### Crystals of space group I4_1/amd that contain nitrogen, with minimum direct gap, effective electron mass and density

We calculated the minimum direct gap, effective electron mass and density of 9 crystals of space group I4_1/amd that contain nitrogen with PBEsol, using VASP. The table collects the results.

```
crystal  minimum direct gap (eV)  electron mass (mₑ)  density (g/cm³)
YGaN2                      1.543               0.407              6.3
HfZnN2                     1.689               0.381             10.1
YAlN2                      1.037               0.328              5.1
CaLi4N2                    1.573               0.303              1.8
BaLi4N2                    1.050               0.288              3.1
SrLi4N2                    1.236               0.268              2.5
YInN2                      1.411               0.178              7.1
Li3AlN2                    0.515               0.150              2.0
LuInN2                     1.147               0.141             10.2
```

The density ranges from 1.8 g/cm³ for CaLi4N2 up to 10.2 g/cm³ for LuInN2. In this table the density and the minimum direct gap show no clear relation. Mean density: 2.4 g/cm³ for the 4 crystals that contain lithium, 7.8 g/cm³ for all others. In YAlN2 5.1 g/cm³, YGaN2 6.3 g/cm³, YInN2 7.1 g/cm³, one element moves down its group and the density increases step by step. The density of HfZnN2 is 10.1 g/cm³, that of LuInN2 10.2 g/cm³, close to each other. Yet the minimum direct gap is 1.689 eV for HfZnN2 and 1.147 eV for LuInN2.